### Results for films that contain platinum: density of states near the Fermi level and maximum atomic spin moment

For 10 films that contain platinum, the table gives the density of states near the Fermi level and maximum atomic spin moment calculated with WC in FLEUR. Structures used here come from an earlier relaxation with PBEsol.

```
crystal,crystal structure,film,DOS within 0.2 eV of the Fermi level (states/eV per atom),max. spin moment of an atom (μB)
Co3Pt2Si(110),–,"11 Å, Si at the surface",1.22,1.735
Co4Pt2Rh3(001),–,"12 Å, Pt at the surface",1.47,1.767
FePt(101),P4/mmm,17.5 Å,0.77,2.998
Fe2NiPt(110),Pmmm,6.4 Å,0.85,2.843
Fe3Pt(111),Cu3Au type,6.4 Å,1.30,2.808
Ni2Pt(110),–,"7 Å, Pt at the surface",1.77,0.718
Co3PdPt2(110),–,"11 Å, Pd at the surface",1.28,2.041
Zr3TiZnPt(100),–,"11 Å, Ti at the surface",1.28,0.399
FeCo2Pt(110),–,"8 Å, Pt at the surface",1.08,2.727
Ni5Pd3Pt2(110),–,"9 Å, Pt at the surface",1.63,0.825
```

The highest density of states near the Fermi level in the table belongs to Ni2Pt(110) (1.77 states/eV per atom), the lowest to FePt(101) (0.77 states/eV per atom). In most cases, the crystals whose density of states near the Fermi level is higher have a smaller maximum atomic spin moment. One exception is Fe3Pt(111): its density of states near the Fermi level is higher than that of Co3Pt2Si(110) (1.30 states/eV per atom against 1.22 states/eV per atom), yet its maximum atomic spin moment is larger (2.808 μB against 1.735 μB). Similarly, the density of states near the Fermi level of Co4Pt2Rh3(001) (1.47 states/eV per atom) is higher than that of Zr3TiZnPt(100) (1.28 states/eV per atom), and yet the maximum atomic spin moment of Co4Pt2Rh3(001), 1.767 μB, is larger than the 0.399 μB of Zr3TiZnPt(100). A mean density of states near the Fermi level of 1.00 states/eV per atom is found for the 4 crystals that contain iron, against 1.44 states/eV per atom for the others. For Fe3Pt(111), density of states near the Fermi level is 1.30 states/eV per atom and maximum atomic spin moment is 2.808 μB. For Zr3TiZnPt(100), density of states near the Fermi level is nearly the same at 1.28 states/eV per atom, while maximum atomic spin moment is clearly different at 0.399 μB.